For each of 15 crystals of four elements, the table lists the elastic constant C11, formation energy and Debye temperature. These are computed values, obtained with SevenNet-l3i5+D3(BJ) as implemented in SevenNet.

```
crystal     structure  C11 (GPa)  formation energy (eV/atom)  elastic Debye temperature (K)
RbNaTa2O6      P4/mmm      420.9                     −2.6632                            535
LuNbSi2O8       I-4m2      402.1                     −2.9588                            604
HfSi2SnO8       I-4m2      395.4                     −2.7103                            590
ZrHfGe2O8         I-4      382.2                     −2.6362                            530
ScAl2GaO6       P-3m1      332.1                     −2.8988                            723
TaAlPb2O6      P4/mmm      330.6                     −2.2685                            460
RbHf2AlO6      P4/mmm      320.4                     −2.9580                            485
NbInGe2O8       I-4m2      319.3                     −1.8551                            513
LaY2AlO6           R3      281.8                     −3.4010                            477
Na2TaNbO6          R3      216.2                     −2.5759                            447
Zr2NiPtGe2      P-4m2      203.7                     −0.8844                            277
Mg4Al6SO12      I-43m      136.0                     −2.8549                            552
Zn4SiSnO8         I-4      127.2                     −1.7200                            354
Zn5TeSe2S2      I-4m2      101.6                     −0.6782                            250
InCu2BSe4         I-4       90.0                     −0.2327                            235
```

Crystals with a higher elastic constant C11 mostly have a higher Debye temperature as well. Compare TaAlPb2O6 with Mg4Al6SO12. The elastic constant C11 of TaAlPb2O6 is higher (330.6 GPa against 136.0 GPa), while its Debye temperature is lower (460 K against 552 K), contrary to the tendency. RbNaTa2O6 and ScAl2GaO6 form a further exception. Of the two, RbNaTa2O6 has the higher elastic constant C11, 420.9 GPa versus 332.1 GPa for ScAl2GaO6. Its Debye temperature, however, is lower: 535 K for RbNaTa2O6 and 723 K for ScAl2GaO6. The 12 crystals that contain oxygen have a mean elastic constant C11 of 305.4 GPa. For the others, the mean is 131.8 GPa.